### Table of band gaps for crystals of space group P3_221

I calculated the band gaps of 7 crystals of space group P3_221 with PW91, using GPAW, and the table lists the results. Before these calculations I relaxed the crystal structures with a different method, PBEsol. I did not calculate the mean atomic mass: it follows from the formula alone.

<table>
<tr><th>crystal</th><th>band gap (eV)</th><th>mean atomic mass (u)</th></tr>
<tr><td>AlBiO4</td><td>1.3</td><td>49.99</td></tr>
<tr><td>SiS2</td><td>2.3</td><td>30.74</td></tr>
<tr><td>AlSbO4</td><td>2.8</td><td>35.46</td></tr>
<tr><td>GeO2</td><td>3.4</td><td>34.88</td></tr>
<tr><td>AlAsO4</td><td>4.1</td><td>27.65</td></tr>
<tr><td>AlNO4</td><td>5.7</td><td>17.50</td></tr>
<tr><td>SiO2</td><td>5.9</td><td>20.03</td></tr>
</table>

I see a general tendency for the mean atomic mass to be lower in crystals whose band gap is larger. The mean atomic mass of AlSbO4 is higher than that of SiS2 (35.46 u against 30.74 u), even though AlSbO4 has the larger band gap (2.8 eV against 2.3 eV).